**Computed effective electron mass, minimum direct gap and effective hole mass of crystals of space group I-4m2**

The table lists 8 crystals of space group I-4m2 with their effective electron mass, minimum direct gap and effective hole mass, calculated with PBE in CP2K. Whether every crystal listed here can actually be made is not settled by these calculations, and some are purely hypothetical.

\begin{tabular}{lrrr}
\hline
crystal & electron mass (mₑ) & minimum direct gap (eV) & hole mass (mₑ) \\
\hline
AlIn2As2P & 0.034 & 0.39 & 0.1 \\
MgHg2S3 & 0.070 & 0.44 & 0.2 \\
TaSi2SbO8 & 1.091 & 1.14 & 0.5 \\
ZnCd2Se3 & 0.060 & 0.59 & 0.2 \\
Al2GaSb2As & 0.038 & 0.32 & 0.1 \\
Hf2TiSiO8 & 1.701 & 3.59 & 3.9 \\
Sc2GeTe2S2 & 0.460 & 0.59 & 0.3 \\
NbBiO4 & 0.481 & 1.94 & 0.7 \\
\hline
\end{tabular}

The largest effective electron mass belongs to Hf2TiSiO8, at 1.701 mₑ. The smallest belongs to AlIn2As2P, at 0.034 mₑ. Comparing any two crystals, the one with the larger effective hole mass usually has the larger effective electron mass too.

For NbBiO4 and TaSi2SbO8, the effective hole mass is 0.7 mₑ and 0.5 mₑ, and the effective electron mass is 0.481 mₑ and 1.091 mₑ. Here the crystal with the larger effective hole mass has the smaller effective electron mass, against the tendency. A mean effective electron mass of 1.091 mₑ holds for the 3 crystals that contain oxygen, against 0.132 mₑ for the rest.